For 11 crystals of space group P6_3mc I have put together the elastic constant C12, elastic constant C44 and Poisson's ratio below. None of these numbers are measured. They come from SevenNet-l3i5 calculations run in SevenNet 0.13.0.

| crystal | C12 (GPa) | C44 (GPa) | Poisson's ratio |
|---|---|---|---|
| VSiC2 | 169.26 | 44 | 0.3718 |
| CuO | 137.63 | 7 | 0.4842 |
| ZnO | 118.53 | 35 | 0.3666 |
| Hg2SeS | 39.52 | 11 | 0.3723 |
| B4P3N | 104.83 | 111 | 0.2136 |
| Mg2Hf3O8 | 112.64 | 36 | 0.2998 |
| Ga2InP3 | 37.59 | 29 | 0.2681 |
| Ga2InN3 | 111.21 | 61 | 0.2939 |
| Ga2InAs3 | 34.02 | 24 | 0.2839 |
| Mg2Ge3O8 | 123.13 | 50 | 0.2960 |
| MoSiC2 | 202.03 | 29 | 0.3907 |

CuO has the highest Poisson's ratio in the table, at 0.4842. The lowest Poisson's ratio belongs to B4P3N, at 0.2136. As a rough guide, the crystals whose elastic constant C12 is higher are mostly also the ones whose Poisson's ratio is higher.

The tendency does not hold for Mg2Ge3O8 and Hg2SeS. Although Mg2Ge3O8 has a higher elastic constant C12 (123.13 GPa against 39.52 GPa), its Poisson's ratio (0.2960) is lower than that of Hg2SeS (0.3723). Do not expect a simple trend in Ga2InN3 0.2939, Ga2InP3 0.2681, Ga2InAs3 0.2839: a single element moves down its group, but the Poisson's ratio neither rises nor falls throughout.